The band gaps of 10 crystals that contain gallium were calculated with WC. The program was FLEUR. The results are in the table. The atomic positions and cells had already been relaxed with PBE. Note the mean atomic mass column. It is taken from the formula, not from the calculations.

```
crystal            band gap (eV)  mean atomic mass (u)
GaInAs2 (R3m)              0.000                  83.6
GaAlSb2 (P-4m2)            0.260                  85.1
GaSb (P4/mmm)              0.000                  95.7
ScGa2InN4 (Pm)             1.381                  44.4
MnGa (P4/mmm)              0.000                  62.3
AlGaInP3 (P3m1)            0.875                  50.7
BaGa4Au3 (P4/mmm)          0.000                 125.9
Ga4SbAs2P (Amm2)           0.000                  72.7
YGaN2 (I4_1/amd)           1.577                  46.7
AlGaIn2O6 (R3)             1.776                  42.2
```

There is a trend. A larger band gap tends to go with a lower mean atomic mass. The trend fails for GaAlSb2 and MnGa. Their band gap values are 0.260 eV and 0.000 eV. Their mean atomic mass values are 85.1 u and 62.3 u. The mean atomic mass of GaAlSb2 is higher, although its band gap is larger. Now group the crystals. Those that contain antimony number 3. Their band gap averages 0.087 eV, against 0.801 eV for the others.

Measured band gaps are usually larger than those calculated with WC. A calculation like this does not show that a crystal can be made. Some of these crystals exist only on paper.